MACE-MPA-0 calculations in MACE 0.3.16 supplied the density, mean nearest-neighbour distance and formation energy of the 9 crystals that contain tin in the following table.

```
crystal,density (g/cm³),mean nearest-neighbour distance (Å),formation energy (eV/atom)
HfSnO4 (I4_1/a),8.59,2.028,-2.6842
Sc2GeSnO6 (R3),4.88,2.105,-2.5031
Sn3O4 (P4_2/mbc),5.76,2.116,-1.6001
ZnCuSn4O10 (Amm2),5.84,2.026,-1.5549
CoCu2SnS4 (Fmm2),4.61,2.292,-0.3141
Au3Pd3Sn2 (R-3m),12.98,2.786,-0.2687
Zr6GeSnC6 (R3m),5.46,2.203,-0.0691
Si5Ge4Sn3 (P31m),4.37,2.478,0.1003
SiSn3 (I-42d),6.36,2.832,0.1828
```

The formation energy and the mean nearest-neighbour distance broadly go together: crystals whose formation energy is higher mostly have a larger mean nearest-neighbour distance. ZnCuSn4O10 and Sc2GeSnO6 do not fit the pattern. With −1.5549 eV/atom, ZnCuSn4O10 has a higher formation energy than Sc2GeSnO6 with −2.5031 eV/atom, yet the mean nearest-neighbour distance of ZnCuSn4O10 (2.026 Å) is smaller than that of Sc2GeSnO6 (2.105 Å).